Mean nearest-neighbour distance, effective electron mass and density of crystals of space group Cm that contain arsenic

Here we have 10 crystals of space group Cm that contain arsenic. For each one, the mean nearest-neighbour distance, effective electron mass and density were calculated with PBEsol in VASP.

| crystal | mean nearest-neighbour distance (Å) | electron mass (mₑ) | density (g/cm³) |
|---|---|---|---|
| Al6SbAs3P2 | 2.4236 | 0.32 | 3.4 |
| AsP2N5 | 1.6909 | 0.81 | 4.2 |
| Al3InSb2AsP | 2.4955 | 0.27 | 4.3 |
| Al5InSb4As2 | 2.5653 | 0.12 | 4.4 |
| Al2InAs3 | 2.4835 | 0.08 | 4.4 |
| Al2Ga4As5P | 2.4232 | 0.08 | 4.6 |
| Al3Ga3InAs7 | 2.4643 | 0.06 | 4.7 |
| AlGa2In2As3P2 | 2.4339 | 0.05 | 4.8 |
| AlGa3SbAs3 | 2.4707 | 0.04 | 5.0 |
| Ga3SbAsP | 2.4213 | 0.04 | 5.1 |

Put the density next to the effective electron mass. Where the density is higher, the effective electron mass is mostly smaller. Compare AsP2N5 with Al6SbAs3P2. The density is 4.2 g/cm³ for AsP2N5 and 3.4 g/cm³ for Al6SbAs3P2. The effective electron mass is 0.81 mₑ for AsP2N5 and 0.32 mₑ for Al6SbAs3P2. So here the trend breaks, since the effective electron mass of AsP2N5 is larger. In the table, Ga3SbAsP has the highest density. That value is 5.1 g/cm³. At the other end sits Al6SbAs3P2, with 3.4 g/cm³. Group the crystals. The 5 that contain gallium have a mean density of 4.8 g/cm³. The remaining ones have a mean of 4.1 g/cm³.